Each row is one of 10 crystals of three elements. The columns hold elastic constant C12, elastic constant C13 and minimum optical phonon frequency. The values come from MACE-MPA-0 calculations run in MACE.

| crystal | structure | C12 (GPa) | C13 (GPa) | min. optical phonon at Γ (cm⁻¹) |
|---|---|---|---|---|
| Mg4As2S | P4/mmm | 27.0 | 26.0 | 36 |
| Hf4TeS7 | R3m | 21.5 | 22.1 | 43 |
| AlGa2Sb3 | I-4m2 | 20.4 | 39.7 | 57 |
| Ca4As2Se | P-6m2 | 35.2 | 18.0 | 59 |
| NaMg14Ta | P-6m2 | 32.3 | 20.1 | 67 |
| Hf2V2N3 | R3m | 153.1 | 159.2 | 76 |
| TaMnFe4 | P-6m2 | 101.3 | 89.1 | 87 |
| CdGeN2 | R-3m | 44.2 | 38.9 | 97 |
| TaCrCo | P3m1 | 162.8 | 126.3 | 106 |
| TiNbC | R3m | 141.2 | 86.1 | 182 |

The elastic constant C12 ranges from 20.4 GPa for AlGa2Sb3 to 162.8 GPa for TaCrCo. Where the elastic constant C12 is higher, the minimum optical phonon frequency is usually higher too. Mg4As2S and AlGa2Sb3 are one exception to this. The elastic constant C12 of Mg4As2S is higher (27.0 GPa against 20.4 GPa). Its minimum optical phonon frequency is lower (36 cm⁻¹ against 57 cm⁻¹).